The following table gathers 11 films that contain silicon, together with their mean nearest-neighbour distance and surface energy as calculated at the MACE-MPA-0 level in MACE.

| crystal | crystal structure | film | mean nearest-neighbour distance (Å) | surface energy (J/m²) |
|---|---|---|---|---|
| MgSiO3(100) | C2/m | 15.6 Å | 1.7862 | 0.859 |
| NiSi2(311) | fluorite | 14.6 Å | 2.3211 | 1.358 |
| NiPtSi2(010) | Pmc2_1 | 17.6 Å | 2.3273 | 1.782 |
| Ni2Pd3PtSi3(010) | Amm2 | 15.9 Å | 2.3605 | 1.699 |
| TiCoSi(100) | Pnma | 12.2 Å | 2.3620 | 2.804 |
| MnFePdSi(110) | F-43m | 4.1 Å | 2.4178 | 1.318 |
| LaCoSi(100) | P4/nmm | 6.0 Å | 2.4781 | 1.139 |
| HfSi(100) | Pnma | 3.4 Å | 2.5163 | 2.237 |
| TiPdSi2(010) | Pmn2_1 | 11.8 Å | 2.5173 | 0.859 |
| HfTiSi3Ge(100) | C2 | 8.7 Å | 2.6022 | 1.596 |
| BaSi(001) | Cmcm | 8.2 Å | 2.8563 | 0.467 |

A plot of the surface energy against the mean nearest-neighbour distance would show the points scattered without a clear trend. The mean nearest-neighbour distance is largest for BaSi(001), at 2.8563 Å, and smallest for MgSiO3(100), at 1.7862 Å. Although the mean nearest-neighbour distance of NiPtSi2(010) (2.3273 Å) is close to that of TiCoSi(100) (2.3620 Å), the surface energy is 1.782 J/m² for NiPtSi2(010) and 2.804 J/m² for TiCoSi(100).